### Results for crystals with the diamond structure: density and volume per atom

Below are calculated values of density and volume per atom for 13 crystals with the diamond structure. All calculations used revPBE in the unnamed plane-wave code.

| crystal | density (g/cm³) | volume per atom (Å³) |
|---|---|---|
| Tl | 7.0 | 48.16 |
| Te | 4.4 | 47.72 |
| Pb | 7.6 | 45.49 |
| Sb | 4.6 | 43.88 |
| In | 4.8 | 39.76 |
| Sc | 1.9 | 39.05 |
| Au | 10.8 | 30.26 |
| Ta | 10.4 | 29.01 |
| Al | 1.6 | 28.16 |
| Nb | 5.8 | 26.38 |
| Pt | 13.2 | 24.58 |
| Ni | 5.7 | 17.03 |
| C | 3.5 | 5.76 |

The density does not follow the volume per atom in any clear way here. Density is set by the mean atomic mass and the volume per atom: mass (u) / volume (Å³) × 1.6605 = density (g/cm³). The extremes of density are 13.2 g/cm³ for Pt and 1.6 g/cm³ for Al.